### Density of states near the Fermi level, volume per atom and density across crystals that contain gallium

What follows is a table of 13 crystals that contain gallium. The density of states near the Fermi level, volume per atom and density in it were calculated at the PBE+rVV10L level with VASP 6.6.1. Keep in mind that the mean atomic mass comes from the formula, not from the calculations.

| crystal | structure | DOS within 0.2 eV of the Fermi level (states/eV per atom) | mean atomic mass (u) | volume per atom (Å³) | density (g/cm³) |
|---|---|---|---|---|---|
| GaPt3 | Cu3Au type | 0.67 | 164 | 15.145 | 17.95 |
| GaGe2SbTe5 | P3m1 | 0.28 | 108 | 28.345 | 6.34 |
| GaInSb2 | C222 | 0.40 | 107 | 25.770 | 6.90 |
| GaIn2 | I4/mmm | 0.41 | 100 | 23.974 | 6.91 |
| LaGa2 | P6/mmm | 0.54 | 93 | 23.790 | 6.48 |
| Nb3Ga | Pm-3n | 1.53 | 87 | 17.180 | 8.42 |
| GaAlSb2 | C222 | 0.38 | 85 | 23.659 | 5.97 |
| SrGa2 | P6/mmm | 0.47 | 76 | 25.879 | 4.86 |
| GaNi | CsCl type | 0.44 | 64 | 12.275 | 8.69 |
| AlGa2SbN4 | P-42m | 0.25 | 43 | 13.083 | 5.46 |
| GaCuO2 | P4/mmm | 0.48 | 41 | 10.294 | 6.66 |
| Al2Ga | I4/mmm | 0.41 | 41 | 16.867 | 4.06 |
| Cr3GaB4 | Pmmm | 0.57 | 34 | 8.724 | 6.40 |

There is a general tendency for the volume per atom to be larger when the mean atomic mass is higher, but it is a tendency, not a strict rule. GaPt3 and SrGa2 go against the trend. The mean atomic mass is higher for GaPt3 (164 u versus 76 u), but the volume per atom of GaPt3 (15.145 Å³) is smaller than that of SrGa2 (25.879 Å³).